The following table gives the volume per atom and density of 16 crystals of space group Cmmm, as calculated with PBE in VASP. The mean atomic mass required no calculation of the crystal and was obtained from the formula alone.

| crystal | mean atomic mass (u) | volume per atom (Å³) | density (g/cm³) |
|---|---|---|---|
| CaAl4O | 27.3 | 18.0 | 2.53 |
| HfW3Si | 151.6 | 24.1 | 10.45 |
| RbSi8 | 34.5 | 21.0 | 2.73 |
| Ta2PtS4 | 97.9 | 17.2 | 9.47 |
| Nb2Si2O | 51.6 | 14.1 | 6.08 |
| InHgSe | 131.5 | 34.8 | 6.28 |
| Mg2Ga2O3 | 33.7 | 17.8 | 3.15 |
| Zr2Al3N | 46.2 | 17.3 | 4.45 |
| RuSi4 | 42.7 | 15.7 | 4.52 |
| ZnBe4Te | 38.2 | 16.9 | 3.76 |
| Ga3B2As | 51.0 | 15.2 | 5.56 |
| BaTlN | 118.6 | 35.5 | 5.55 |
| Sm3H | 113.0 | 25.8 | 7.28 |
| CrGaO4 | 31.0 | 9.9 | 5.17 |
| TiMo3Si8 | 46.7 | 13.7 | 5.65 |
| Li2AlO | 14.2 | 14.9 | 1.59 |

The density and the mean atomic mass tended to rise together: where the density was higher, the mean atomic mass was usually higher as well. An exception to this tendency was Nb2Si2O: its density was higher than that of BaTlN (6.08 g/cm³ against 5.55 g/cm³), yet its mean atomic mass was lower (51.6 u against 118.6 u). Although its atoms were heavier, BaTlN was the less dense of the two because they took up more room, with a volume per atom of 35.5 Å³ against 14.1 Å³ for Nb2Si2O. Another exception involved CrGaO4 and ZnBe4Te. Although CrGaO4 had the higher density, at 5.17 g/cm³ against 3.76 g/cm³ for ZnBe4Te, its mean atomic mass of 31.0 u was lower than the 38.2 u found for ZnBe4Te. The lower density of ZnBe4Te despite its heavier atoms followed from their larger volume per atom: 16.9 Å³ for ZnBe4Te and 9.9 Å³ for CrGaO4. The density was highest for HfW3Si, at 10.45 g/cm³, and lowest for Li2AlO, at 1.59 g/cm³.